# Results for crystals of space group I-42m: formation energy, band gap and mean nearest-neighbour distance

This table collects the formation energy, band gap and mean nearest-neighbour distance of 10 crystals of space group I-42m. The values come from LDA calculations carried out in VASP.

```json
[
  {"crystal": "Cu3SbTe4", "formation energy (eV/atom)": -0.010, "band gap (eV)": 0.000, "mean nearest-neighbour distance (Å)": 2.550},
  {"crystal": "ZnCu2PbS4", "formation energy (eV/atom)": -0.458, "band gap (eV)": 0.000, "mean nearest-neighbour distance (Å)": 2.297},
  {"crystal": "Zn2GeSe4", "formation energy (eV/atom)": -0.461, "band gap (eV)": 1.310, "mean nearest-neighbour distance (Å)": 2.385},
  {"crystal": "Co2SiO4", "formation energy (eV/atom)": -1.691, "band gap (eV)": 0.000, "mean nearest-neighbour distance (Å)": 1.715},
  {"crystal": "Pd4PtRuSi6", "formation energy (eV/atom)": -0.219, "band gap (eV)": 0.000, "mean nearest-neighbour distance (Å)": 2.428},
  {"crystal": "GaIn3S4", "formation energy (eV/atom)": -0.551, "band gap (eV)": 0.000, "mean nearest-neighbour distance (Å)": 2.522},
  {"crystal": "Ni4PtRuSi6", "formation energy (eV/atom)": -0.357, "band gap (eV)": 0.000, "mean nearest-neighbour distance (Å)": 2.306},
  {"crystal": "Al2Ga2PN3", "formation energy (eV/atom)": -0.862, "band gap (eV)": 0.682, "mean nearest-neighbour distance (Å)": 1.981},
  {"crystal": "ZnCu2SiTe4", "formation energy (eV/atom)": -0.133, "band gap (eV)": 0.179, "mean nearest-neighbour distance (Å)": 2.525},
  {"crystal": "Co4PtRuSi6", "formation energy (eV/atom)": -0.412, "band gap (eV)": 0.000, "mean nearest-neighbour distance (Å)": 2.298}
]
```

No crystal in the table exceeds the formation energy of Cu3SbTe4, which is -0.010 eV/atom. None falls below that of Co2SiO4, which is -1.691 eV/atom. Crystals with a larger mean nearest-neighbour distance tend to have a higher formation energy as well. Compare GaIn3S4 and Ni4PtRuSi6. The mean nearest-neighbour distance is larger for GaIn3S4 (2.522 Å) than for Ni4PtRuSi6 (2.306 Å), while the formation energy is lower for GaIn3S4 (-0.551 eV/atom) than for Ni4PtRuSi6 (-0.357 eV/atom). Crystals that contain copper, 3 in number, show a mean formation energy of -0.200 eV/atom, while the others show -0.650 eV/atom.

Calculations of this kind do not show whether all of these crystals can be made. Some exist only on paper.